# Densities of states near the Fermi level in crystals of three elements, computed values

This table holds the densities of states near the Fermi level of 14 crystals of three elements. The numbers come from PBEsol+SOC calculations run in GPAW. We did not relax the structures with the same method. The relaxation was done before, with PBE. Note the difference: the mean atomic mass is not computed. It is fixed by the formula.

```
crystal            mean atomic mass (u)  DOS within 0.2 eV of the Fermi level (states/eV per atom)
MoSiGe (I4mm)                        66                                                      0.141
TaNbP2 (P-6m2)                       84                                                      0.187
CdGeB4 (Pmmm)                        38                                                      0.253
PdPtSi2 (Pmc2_1)                     89                                                      0.256
Al2Cu3Ag3 (R-3m)                     71                                                      0.277
LaIrSi3 (I4mm)                       83                                                      0.314
In2SbAs (R-3m)                      107                                                      0.535
Pd2TeSe (P-6m2)                     105                                                      0.552
Ni2CuSn (Heusler)                    75                                                      0.573
Ti2SiGe (Pmmm)                       49                                                      0.615
VWSi2 (Pmm2)                         73                                                      0.633
BaNi2P2 (I4/mmm)                     63                                                      0.738
La3AlC (Pm-3m)                       91                                                      0.782
RuGeSe4 (Cmmm)                       82                                                      0.836
```

Of all crystals in the table, RuGeSe4 has the highest density of states near the Fermi level (0.836 states/eV per atom). MoSiGe has the lowest density of states near the Fermi level (0.141 states/eV per atom). In this table, density of states near the Fermi level and mean atomic mass show no clear relation. Similar density of states near the Fermi level does not mean similar mean atomic mass. CdGeB4 has 0.253 states/eV per atom and PdPtSi2 has 0.256 states/eV per atom. But the mean atomic mass is 38 u for CdGeB4 and 89 u for PdPtSi2.